# Calculated Young's modulus, maximum zone-centre phonon frequency without LO shift, volume per atom and minimum optical phonon frequency of crystals of space group Cm that contain carbon

We calculated the Young's modulus, maximum zone-centre phonon frequency without LO shift, volume per atom and minimum optical phonon frequency of 15 crystals of space group Cm that contain carbon with PET-OMAD-S in UPET. The results are collected in the table.

| crystal | Young's modulus (GPa) | max. phonon at Γ, no LO shift (cm⁻¹) | volume per atom (Å³) | min. optical phonon at Γ (cm⁻¹) |
|---|---|---|---|---|
| Zr5HfC3N3 | 374 | 637.6 | 12.178 | 130 |
| Ti4Mo4C5 | 283 | 752.8 | 11.789 | 171 |
| W5Mo2C7 | 591 | 676.6 | 10.277 | 95 |
| TaSi3Ge2C2 | 199 | 940.8 | 14.170 | 70 |
| Zr3Nb3CN5 | 358 | 695.3 | 11.178 | 160 |
| TiTa2Nb2C5 | 388 | 685.0 | 10.780 | 109 |
| TiTa4NbC6 | 398 | 708.4 | 10.795 | 100 |
| Ta3NbCN3 | 145 | 664.6 | 13.137 | 82 |
| Ge3C | 147 | 617.6 | 16.798 | 59 |
| Si4SnC5 | 345 | 845.8 | 11.304 | 151 |
| Si2GeSnC2 | 182 | 769.7 | 15.117 | 115 |
| Si5SnC2 | 154 | 733.7 | 16.156 | 92 |
| HfTiCN | 415 | 707.7 | 10.752 | 124 |
| Si3GeSnC3 | 222 | 754.6 | 13.772 | 114 |
| Si4Ge3SnC2 | 152 | 729.4 | 17.337 | 87 |

Among these crystals, the Young's modulus is highest for W5Mo2C7, at 591 GPa, and lowest for Ta3NbCN3, at 145 GPa. As a tendency, the volume per atom is smaller for the crystals with a higher Young's modulus. The tendency fails for Si2GeSnC2 and Ta3NbCN3. Although Si2GeSnC2 has the higher Young's modulus, 182 GPa against 145 GPa, its volume per atom of 15.117 Å³ is larger than the 13.137 Å³ of Ta3NbCN3.